Here are electron affinity and band gap of 9 films with (110) faces. Every number comes from a PBE calculation in CP2K.

| crystal | crystal structure | film | electron affinity (eV) | band gap (eV) |
|---|---|---|---|---|
| HfSiO4(110) | I4_1/amd | 7.0 Å | 3.7 | 4.24 |
| CaO(110) | rock salt | 10.2 Å | 1.3 | 2.32 |
| LiGaTe2(110) | I-42d | 6.8 Å | 3.4 | 1.78 |
| SnS2(110) | I-42d | 13.0 Å | 5.1 | 1.48 |
| AlAs(110) | zinc blende | 8.1 Å | 4.2 | 1.19 |
| SiGe(110) | zinc blende | 13.9 Å, H-capped | 3.5 | 1.09 |
| Sc2InN3(110) | I4/mmm | 4.6 Å | 3.1 | 0.91 |
| LiZnN(110) | half-Heusler | 8.7 Å | 3.4 | 0.55 |
| BAs(110) | zinc blende | 10.1 Å | 4.5 | 0.52 |

Electron affinity ranges from 1.3 eV for CaO(110) to 5.1 eV for SnS2(110). Knowing the band gap of a crystal here tells you little about its electron affinity.